Table of work function and density of states near the Fermi level for films that contain tin

This table holds calculated values for 16 films that contain tin. It gives their work function and density of states near the Fermi level. r2SCAN in the unnamed plane-wave code was used. The crystal structures were relaxed beforehand with a different method, PBEsol.

| crystal | crystal structure | film | work function (eV) | DOS within 0.2 eV of the Fermi level (states/eV per atom) |
|---|---|---|---|---|
| NbSn2(010) | Fddd | 9.8 Å | 3.938 | 0.62 |
| GaFe6Sn(0001) | – | 8 Å, Ga at the surface | 4.684 | 0.77 |
| SnSb(100) | I-4m2 | 11.9 Å | 4.283 | 0.42 |
| CuAuSn2(11-20) | P-6m2 | 8.5 Å | 4.537 | 0.34 |
| CuAu5Sn6(10-10) | P-3m1 | 3.7 Å | 4.471 | 0.57 |
| AuPdSn8(010) | C222 | 11.5 Å | 4.138 | 0.40 |
| CuAuSn8(010) | C222 | 5.8 Å | 3.837 | 0.41 |
| PtSn4(110) | Ccce | 11.2 Å | 4.220 | 0.41 |
| Rh2Sn(010) | Pnma | 4.2 Å | 4.691 | 0.93 |
| Cu3AuSn4(010) | C2/m | 6.3 Å | 4.431 | 0.46 |
| HfSn2(0001) | P6_222 | 5.1 Å | 3.851 | 0.73 |
| PdPtSn8(100) | C222 | 12.9 Å | 4.332 | 0.49 |
| Si3GeSn2C4(11-20) | R3m | 5.1 Å | 4.835 | 0.28 |
| AuSn2Sb2(010) | Aea2 | 13.1 Å | 4.277 | 0.39 |
| CuAu2Sn3(10-10) | P-3m1 | 11.1 Å | 4.457 | 0.43 |
| InAgSn(010) | Amm2 | 5.2 Å | 4.103 | 0.46 |

The work function ranges from 3.837 eV for CuAuSn8(010) to 4.835 eV for Si3GeSn2C4(11-20). In this table, the work function does not follow the density of states near the Fermi level in any clear way.